Sheets that contain tellurium compared by effective electron mass and ionisation energy

Tabulated are calculated effective electron mass and ionisation energy (r2SCAN+D3(BJ), VASP) for 16 sheets that contain tellurium.

| crystal | form | electron mass (mₑ) | ionisation energy (eV) |
|---|---|---|---|
| WMoTe2S2 | 2 layers | 0.47 | 5.14 |
| CrGeTe3 | 2 layers | 0.32 | 5.17 |
| InTe | 3 layers | 0.31 | 5.15 |
| GaTe | 3 layers | 0.26 | 4.95 |
| Ga2TeSe | 2 layers | 0.15 | 5.61 |
| Bi2Sb2Te5S | single layer | 0.12 | 5.22 |
| Sb4Te3Se3 | single layer | 0.12 | 5.24 |
| Sb2Te2Se | single layer | 0.12 | 5.25 |
| Sb2TeSe2 | single layer | 0.12 | 5.61 |
| BiSbTe2Se | single layer | 0.11 | 5.30 |
| BiSbTeSe2 | 2 layers | 0.11 | 5.59 |
| Sb2Te3 | 2 layers | 0.10 | 4.84 |
| Bi2Te3 | 2 layers | 0.10 | 5.26 |
| Bi2Te2Se | 2 layers | 0.10 | 5.37 |
| AsPTe3 | 3 layers | 0.09 | 4.57 |
| HgPbTe2 | 2 layers | 0.07 | 5.43 |

Across the table, the ionisation energy gives little indication of the effective electron mass. The 7 crystals that contain selenium have a mean ionisation energy of 5.42 eV, against 5.08 eV for the rest.